Survey of substitution energy and maximum gap near the Fermi level across point defects in crystals that contain sulfur

The table below gives the substitution energy and maximum gap near the Fermi level of 7 point defects in crystals that contain sulfur, calculated with r2SCAN in the unnamed plane-wave code.

```
crystal    crystal structure                      defect  substitution energy (eV)  max. gap near the Fermi level (eV)
Cu2ZnSnS4                I-4  Mn-doped, cell of 32 atoms                      −0.3                                 0.4
SnS2                   Fd-3m  Re-doped, cell of 24 atoms                       0.5                                 0.5
CuSbS2                  Pnma  Pd-doped, cell of 32 atoms                       1.0                                 0.7
CuIrGeS4                Imma  Si-doped, cell of 28 atoms                      −0.9                                 0.9
ZnS                 wurtzite  Cr-doped, cell of 36 atoms                       1.2                                 1.4
CdS                 wurtzite  Ga-doped, cell of 36 atoms                       1.1                                 1.5
Rb2MnS2                 Ibam  Au-doped, cell of 30 atoms                       2.2                                 1.9
```

The maximum gap near the Fermi level ranges from 0.4 eV for Mn-doped Cu2ZnSnS4 up to 1.9 eV for Au-doped Rb2MnS2. Taken as a whole, the table suggests that a higher substitution energy usually accompanies a larger maximum gap near the Fermi level.

One departure from the trend involves Si-doped CuIrGeS4 and Re-doped SnS2. The maximum gap near the Fermi level is 0.9 eV for Si-doped CuIrGeS4 and 0.5 eV for Re-doped SnS2, whereas the substitution energy is −0.9 eV and 0.5 eV respectively, so the substitution energy of Si-doped CuIrGeS4 is lower despite its larger maximum gap near the Fermi level. A mean maximum gap near the Fermi level of 0.7 eV is found for the 3 crystals that contain copper, and one of 1.3 eV for those that do not.